We calculated the density of states near the Fermi level and volume per atom of 16 crystals of three elements with PBE+D3(BJ), using VASP. The results are summarized in the table.

```
crystal            DOS within 0.2 eV of the Fermi level (states/eV per atom)  volume per atom (Å³)
ReTeSe (P6_3mc)                                                         0.82                21.171
Os2TeSe3 (P3m1)                                                         0.74                21.221
Fe4Te3Se (Amm2)                                                         0.66                19.681
CuHgBr2 (P-4m2)                                                         0.62                25.755
TaWTe4 (Cm)                                                             0.51                24.827
In2CuBi2 (I4mm)                                                         0.51                24.668
VSbO4 (P-6m2)                                                           0.49                11.959
V2SeS3 (P3m1)                                                           0.47                16.902
GaSbBr (P-3m1)                                                          0.40                26.286
LiZr3Se6 (P-3m1)                                                        0.29                22.152
In2BiSb (P4mm)                                                          0.27                28.487
NbSbF8 (C2/m)                                                           0.26                14.778
ZnGeS3 (R3m)                                                            0.25                18.771
AuSbS2 (P4mm)                                                           0.23                21.526
Hf3Te2Se4 (P-3m1)                                                       0.21                25.576
ZrSnS4 (C2/m)                                                           0.09                22.389
```

Across these entries, the volume per atom and the density of states near the Fermi level vary without an evident pattern between them. Taking only the 5 crystals that contain tellurium, the density of states near the Fermi level averages 0.59 states/eV per atom. The remaining crystals average 0.35 states/eV per atom.